**The maximum shift of a host atom, maximum gap near the Fermi level, defect formation energy and outward shift of the neighbours of point defects in crystals that contain lanthanum**

The following table gives calculated values for 10 point defects in crystals that contain lanthanum: the maximum shift of a host atom, maximum gap near the Fermi level, defect formation energy and outward shift of the neighbours, obtained with PBEsol in VASP.

| crystal | crystal structure | defect | max. shift of a host atom (Å) | max. gap near the Fermi level (eV) | defect formation energy (eV) | mean outward shift of neighbours (Å) |
|---|---|---|---|---|---|---|
| La3Al3N2O6 | Cm | La-on-Al antisite (3-fold site), cell of 28 atoms | 0.613 | 2.48 | -0.7 | 0.2 |
| KLaC4 | C2 | C vacancy (5-fold site), cell of 23 atoms | 0.558 | 0.61 | 2.3 | -0.3 |
| La2O3 | Ia-3 | La vacancy (site 1 of 2), cell of 39 atoms | 0.514 | 3.54 | 13.1 | 0.4 |
| LaNbO4 | I4_1/a | La vacancy, cell of 23 atoms | 0.413 | 3.73 | 14.8 | 0.2 |
| LaYAl2O6 | R32 | O vacancy (6-fold site), cell of 39 atoms | 0.251 | 2.36 | 6.3 | 0.0 |
| LaGaO3 | R-3c | La vacancy, cell of 29 atoms | 0.196 | 3.28 | 12.8 | 0.2 |
| LaAlO3 | Imma | O vacancy (site 1 of 2), cell of 39 atoms | 0.087 | 2.20 | 6.4 | 0.0 |
| La2LuY3O9 | P3m1 | O vacancy (site 6 of 9), cell of 44 atoms | 0.072 | 2.75 | 6.4 | 0.0 |
| LaLuO3 | P-3m1 | O vacancy (12-fold site), cell of 29 atoms | 0.069 | 2.52 | 6.3 | 0.0 |
| La2SeO2 | P-3m1 | Se vacancy, cell of 29 atoms | 0.022 | 1.91 | 4.6 | 0.0 |

The largest maximum gap near the Fermi level belongs to the La vacancy in LaNbO4, at 3.73 eV. The smallest maximum gap near the Fermi level belongs to the C vacancy in KLaC4, at 0.61 eV. As a tendency, a larger maximum gap near the Fermi level goes with a higher defect formation energy. A few crystals may depart from it. Compare the La-on-Al antisite in La3Al3N2O6 with the O vacancy in LaAlO3: the maximum gap near the Fermi level is larger for the La-on-Al antisite in La3Al3N2O6 (2.48 eV) than for the O vacancy in LaAlO3 (2.20 eV), while the defect formation energy of the La-on-Al antisite in La3Al3N2O6 (-0.7 eV) is lower than that of the O vacancy in LaAlO3 (6.4 eV). This is an exception to the tendency. Each defect is neutral, and its energy is counted for atoms exchanged with the pure elements.